**Calculated formation energy, density and volume per atom of crystals that contain zinc**

Calculations with PBEsol in Quantum ESPRESSO give the formation energy, density and volume per atom of the 11 crystals that contain zinc shown in the table. The mean atomic mass is not a calculated result but follows from the chemical formula.

```
crystal             formation energy (eV/atom)  density (g/cm³)  mean atomic mass (u)  volume per atom (Å³)
ZnAlGe (P4mm)                             0.18              5.3                    55                17.250
ZnCdHgTe3 (Imm2)                         -0.28              6.5                   127                32.226
Li4Zn4PN3 (P-43m)                        -0.31              4.6                    30                10.913
Mn3ZnN (Pm-3m)                           -0.31              7.8                    49                10.352
Zn3NCl3 (Pm-3m)                          -0.35              4.8                    45                15.670
ZnCd2Te3 (I-4m2)                         -0.36              5.8                   112                32.116
MgSc4ZnSe8 (F-43m)                       -1.48              4.5                    64                23.727
ZnAlInO4 (Imma)                          -2.09              5.8                    39                11.049
CaZnO2 (P3m1)                            -2.10              4.0                    34                14.387
HfZn4SiO8 (I-4)                          -2.12              5.7                    43                12.388
Hf2ZnHgO6 (R32)                          -2.47              9.7                    72                12.319
```

In most cases the mean atomic mass is higher where the volume per atom is larger. Although the volume per atom of CaZnO2 is larger than that of Mn3ZnN (14.387 Å³ against 10.352 Å³), its mean atomic mass is lower (34 u against 49 u). Zn3NCl3 and Hf2ZnHgO6 also depart from the tendency: Zn3NCl3 has the larger volume per atom (15.670 Å³ against 12.319 Å³), yet its mean atomic mass is lower (45 u against 72 u).